Computed band gap, ionisation energy and electron affinity in films that contain calcium

This table gives calculated values of the band gap, ionisation energy and electron affinity for 13 films that contain calcium. The calculations used HSE06@PBE as implemented in GPAW. Structural relaxation was done beforehand with r2SCAN, a different method from that of the calculations themselves.

<table>
<tr><th>crystal</th><th>crystal structure</th><th>film</th><th>band gap (eV)</th><th>ionisation energy (eV)</th><th>electron affinity (eV)</th></tr>
<tr><td>CaZn2P2(10-11)</td><td>P-3m1</td><td>12.3 Å</td><td>1.845</td><td>5.31</td><td>3.47</td></tr>
<tr><td>Ca2PbO4(010)</td><td>Pbam</td><td>9.7 Å</td><td>2.920</td><td>6.19</td><td>3.27</td></tr>
<tr><td>CaLi2SiO4(100)</td><td>I-42m</td><td>7.6 Å</td><td>5.373</td><td>8.22</td><td>2.85</td></tr>
<tr><td>CaZnF4(001)</td><td>I4_1/a</td><td>11.0 Å</td><td>7.493</td><td>10.30</td><td>2.81</td></tr>
<tr><td>Ca4Bi2O(100)</td><td>I4/mmm</td><td>9.4 Å</td><td>0.650</td><td>3.27</td><td>2.62</td></tr>
<tr><td>SrCaZn4P4(010)</td><td>C2/m</td><td>8.0 Å</td><td>2.039</td><td>4.50</td><td>2.46</td></tr>
<tr><td>CaZnBiF(100)</td><td>P4/nmm</td><td>8.4 Å</td><td>0.551</td><td>2.92</td><td>2.37</td></tr>
<tr><td>Ca3SeS2(11-20)</td><td>P-6m2</td><td>4.0 Å</td><td>3.741</td><td>5.90</td><td>2.16</td></tr>
<tr><td>Ca2Si(111)</td><td>antifluorite</td><td>4.1 Å</td><td>0.976</td><td>2.93</td><td>1.96</td></tr>
<tr><td>CaCl2(111)</td><td>fluorite</td><td>11.5 Å</td><td>6.478</td><td>8.31</td><td>1.83</td></tr>
<tr><td>CaClF(11-20)</td><td>P6_3/mmc</td><td>5.9 Å</td><td>6.352</td><td>7.73</td><td>1.37</td></tr>
<tr><td>CaSO4(100)</td><td>Cmcm</td><td>7.0 Å</td><td>7.470</td><td>8.77</td><td>1.30</td></tr>
<tr><td>CaH2(010)</td><td>Pnma</td><td>5.4 Å</td><td>4.279</td><td>5.16</td><td>0.88</td></tr>
</table>

There is a tendency for a higher ionisation energy to go with a larger band gap. Ca2PbO4(010) and CaH2(010) go against this tendency. The ionisation energy of Ca2PbO4(010) is higher (6.19 eV against 5.16 eV), while its band gap is smaller: 2.920 eV against 4.279 eV.